Films that contain hydrogen: ionisation energy, surface energy and minimum direct gap

We calculated the ionisation energy, surface energy and minimum direct gap of 12 films that contain hydrogen. The method was PBEsol, and the program was the unnamed code.

| crystal | crystal structure | film | ionisation energy (eV) | surface energy (J/m²) | minimum direct gap (eV) |
|---|---|---|---|---|---|
| Li4HN(110) | I4_1/a | 8.5 Å | 3.520 | 0.87 | 1.94 |
| CaPbH4(100) | Pmn2_1 | 9.0 Å | 3.172 | 0.36 | 1.11 |
| Cd2H2BrClO2(11-20) | P3m1 | 9.2 Å | 6.819 | 0.35 | 2.64 |
| RbGaSbH(11-20) | P3m1 | 4.4 Å | 4.062 | 0.38 | 1.41 |
| NaHO(010) | P2_1/m | 10.1 Å | 4.097 | 0.41 | 2.81 |
| Cs2PtH3F3(110) | Fmm2 | 12.4 Å | 5.487 | 0.15 | 2.49 |
| Li2HCl(10-10) | R-3m | 5.8 Å | 5.516 | 0.22 | 3.80 |
| MgH2(001) | rutile | 13.5 Å | 5.289 | 0.79 | 3.85 |
| Li2HIO(001) | Pnma | 9.7 Å | 5.793 | 0.22 | 3.84 |
| CdHClO(11-20) | P6_3mc | 3.7 Å | 7.562 | 0.32 | 3.50 |
| LaH3(110) | Fm-3m | 7.8 Å | 2.757 | 0.84 | 0.90 |
| ScZn2Te3H(11-20) | P-6m2 | 5.8 Å | 5.161 | 0.37 | 0.77 |

Of all crystals listed, MgH2(001) has the largest minimum direct gap (3.85 eV). ScZn2Te3H(11-20) has the smallest minimum direct gap (0.77 eV). In this table, minimum direct gap and ionisation energy mostly rise together. A few crystals may depart from this. An example against the trend is MgH2(001). Its minimum direct gap of 3.85 eV exceeds the 2.64 eV of Cd2H2BrClO2(11-20). Its ionisation energy of 5.289 eV is nonetheless lower than that of Cd2H2BrClO2(11-20), which is 6.819 eV. Another exception is found for Li4HN(110) and ScZn2Te3H(11-20). The minimum direct gap of Li4HN(110) is larger, at 1.94 eV compared with 0.77 eV for ScZn2Te3H(11-20). Yet the ionisation energy of Li4HN(110) is lower, at 3.520 eV compared with 5.161 eV. 3 crystals in the table contain chlorine. Their mean minimum direct gap is 3.31 eV. The remaining crystals average 2.12 eV.